### Work function and density of states near the Fermi level of films with (001) faces

The table lists the work function and density of states near the Fermi level of 14 films with (001) faces, calculated with revPBE in GPAW. Before these calculations, the structures were relaxed with a different method, PBEsol.

```
crystal        crystal structure                     film  work function (eV)  DOS within 0.2 eV of the Fermi level (states/eV per atom)
Al3B2N5(001)                   –   10 Å, B at the surface                6.97                                                        0.1
NiB(001)                    Cmcm                   10.4 Å                5.10                                                        0.3
CoP(001)                    Pnma                    5.5 Å                5.09                                                        0.7
Au(001)                      fcc                   22.4 Å                4.92                                                        0.3
Au4Pd(001)                  C2/m                    6.0 Å                4.55                                                        0.3
MnFe3B4(001)                   –   8 Å, Mn at the surface                4.47                                                        0.6
FeB(001)                    Pnma                    5.9 Å                4.42                                                        0.6
WSi2(001)                 I4/mmm                    3.9 Å                4.36                                                        1.0
TiC(001)               rock salt                    6.4 Å                4.29                                                        0.2
Al2Ru2Ge(001)                  –  14 Å, Ge at the surface                4.29                                                        0.3
Fe2As(001)                P4/nmm                    5.8 Å                4.01                                                        0.7
HfSi(001)                   Pnma                   10.4 Å                3.92                                                        0.6
Sc3Ti2N5(001)                  –  11 Å, Ti at the surface                2.92                                                        0.3
Li4RhH4(001)                I4/m                    4.0 Å                2.80                                                        0.2
```

No consistent pattern links the work function to the density of states near the Fermi level in these data. The largest work function in the table belongs to Al3B2N5(001) (6.97 eV), the smallest to Li4RhH4(001) (2.80 eV).